A table of mean nearest-neighbour distance and ionisation energy for films that contain selenium

For 8 films that contain selenium, the table gives the mean nearest-neighbour distance and ionisation energy. These are calculated values, obtained with PBEsol in GPAW.

```
crystal          crystal structure                    film  mean nearest-neighbour distance (Å)  ionisation energy (eV)
ZnHgSeS(11-20)                 R3m                   4.1 Å                               2.3414                     5.7
Sn2TeSe(11-20)                R-3m                   8.6 Å                               2.8178                     4.5
Li2Se(111)            antifluorite                  10.3 Å                               2.5573                     4.6
HgSe(110)                        –  9 Å, Se at the surface                               2.5969                     5.3
MgHg2SeS2(100)               I-4m2                   8.4 Å                               2.4781                     5.7
GaCuSeS(11-20)                P3m1                   3.9 Å                               2.2759                     5.4
Ge2SnTe2Se(010)                 Cm                   4.2 Å                               2.7759                     4.5
PdSeS(100)                  Pca2_1                   8.5 Å                               2.2777                     5.2
```

In general, crystals with a higher ionisation energy have a smaller mean nearest-neighbour distance, although the relation is only approximate. The trend does not hold for MgHg2SeS2(100) and PdSeS(100). With 5.7 eV against 5.2 eV, MgHg2SeS2(100) has the higher ionisation energy, and still its mean nearest-neighbour distance, at 2.4781 Å, is larger than that of PdSeS(100), at 2.2777 Å. Taking only the 4 crystals that contain sulfur, the mean ionisation energy is 5.5 eV. The remaining crystals average 4.7 eV.